# Table of surface energy and work function for films with (001) faces that contain oxygen

Calculations with PBE in Quantum ESPRESSO 7.5 supply the surface energy and work function of the 14 films with (001) faces that contain oxygen shown below.

```json
[
  {"crystal": "Fe2NiO3(001)", "crystal structure": "I4/mmm", "film": "6.5 Å", "surface energy (J/m²)": 0.34, "work function (eV)": 3.9},
  {"crystal": "LiO2(001)", "crystal structure": "Pnnm", "film": "6.6 Å", "surface energy (J/m²)": 0.36, "work function (eV)": 4.8},
  {"crystal": "VO2(001)", "crystal structure": "C2/m", "film": "12.3 Å", "surface energy (J/m²)": 0.36, "work function (eV)": 4.7},
  {"crystal": "MnO(001)", "crystal structure": "rock salt", "film": "8.9 Å", "surface energy (J/m²)": 0.53, "work function (eV)": 3.1},
  {"crystal": "TiFe2O5(001)", "crystal structure": "Cmcm", "film": "5.1 Å", "surface energy (J/m²)": 0.56, "work function (eV)": 5.5},
  {"crystal": "BaAgO2(001)", "crystal structure": "Cmcm", "film": "6.6 Å", "surface energy (J/m²)": 0.57, "work function (eV)": 3.6},
  {"crystal": "VMnO4(001)", "crystal structure": "P2_1/c", "film": "9.8 Å", "surface energy (J/m²)": 0.79, "work function (eV)": 5.4},
  {"crystal": "MoO2(001)", "crystal structure": "P4_2/mnm", "film": "6.4 Å", "surface energy (J/m²)": 0.99, "work function (eV)": 4.6},
  {"crystal": "LiNiO2(001)", "crystal structure": "I4_1/amd", "film": "4.2 Å", "surface energy (J/m²)": 1.16, "work function (eV)": 5.4},
  {"crystal": "SnO2(001)", "crystal structure": "I4_1/amd", "film": "20.8 Å", "surface energy (J/m²)": 1.38, "work function (eV)": 6.4},
  {"crystal": "ZnBi2O6(001)", "crystal structure": "P4_2/mnm", "film": "19.9 Å", "surface energy (J/m²)": 1.40, "work function (eV)": 6.7},
  {"crystal": "MnO2(001)", "crystal structure": "rutile", "film": "5.8 Å", "surface energy (J/m²)": 1.41, "work function (eV)": 5.8},
  {"crystal": "Ti2O3(001)", "crystal structure": "Pnma", "film": "12.3 Å", "surface energy (J/m²)": 1.77, "work function (eV)": 3.4},
  {"crystal": "MgO(001)", "crystal structure": "Pm-3n", "film": "3.8 Å", "surface energy (J/m²)": 2.25, "work function (eV)": 4.0}
]
```

At the upper end of the range in work function stands ZnBi2O6(001), with 6.7 eV. At the lower end stands MnO(001), with 3.1 eV. The values of the work function and those of the surface energy vary independently of one another, as far as this table shows.